### Table of Poisson's ratio and elastic constant C44 for crystals of three elements

This table lists the Poisson's ratio and elastic constant C44 of 8 crystals of three elements, which I calculated with MACE-MPA-0 in MACE.

```
crystal,Poisson's ratio,C44 (GPa)
Mg6Sb3As (R-3m),0.3120,15.1
ZnGeP2 (P-4m2),0.3029,44.4
ScSbO4 (I4_1/amd),0.3487,44.5
Co2NiIr (P3m1),0.3061,83.1
Ta5SiC6 (P31m),0.3652,91.4
ZrNi6Si6 (P6/mmm),0.2538,92.4
ZrNi4Cu (F-43m),0.3041,93.1
ZrHfO4 (R-3m),0.3275,166.9
```

In this table I see no clear relation between the Poisson's ratio and the elastic constant C44. In this table ZrHfO4 reaches the highest elastic constant C44, 166.9 GPa, while Mg6Sb3As has the lowest elastic constant C44, 15.1 GPa.